Below are density, formation energy, Poisson's ratio and lattice parameter a of 7 crystals of space group R3c that contain oxygen, calculated with SevenNet-0+D3(BJ) using SevenNet.

\begin{tabular}{lrrrr}
\hline
crystal & density (g/cm³) & formation energy (eV/atom) & Poisson's ratio & a (Å) \\
\hline
ScAlO3 & 4.0 & -3.3736 & 0.2829 & 5.08 \\
MgTiO3 & 3.9 & -3.0429 & 0.3096 & 5.08 \\
HfCdO3 & 8.7 & -2.6183 & 0.3197 & 5.57 \\
LiNbO3 & 4.6 & -2.5482 & 0.2911 & 5.16 \\
ZrCdO3 & 6.3 & -2.4677 & 0.3334 & 5.61 \\
AlInO3 & 6.1 & -2.3484 & 0.2814 & 5.17 \\
CdTiO3 & 6.0 & -2.3233 & 0.3274 & 5.38 \\
\hline
\end{tabular}

ZrCdO3 and AlInO3 mark the two ends of the range in Poisson's ratio, with 0.3334 and 0.2814. Crystals with a higher Poisson's ratio mostly have a larger lattice parameter a as well.

Compare MgTiO3 with AlInO3. MgTiO3 has the higher Poisson's ratio, 0.3096 against 0.2814, and still its lattice parameter a of 5.08 Å is smaller than the 5.17 Å of AlInO3. The mean Poisson's ratio is 0.3268 among the 3 crystals that contain cadmium and 0.2913 among the others.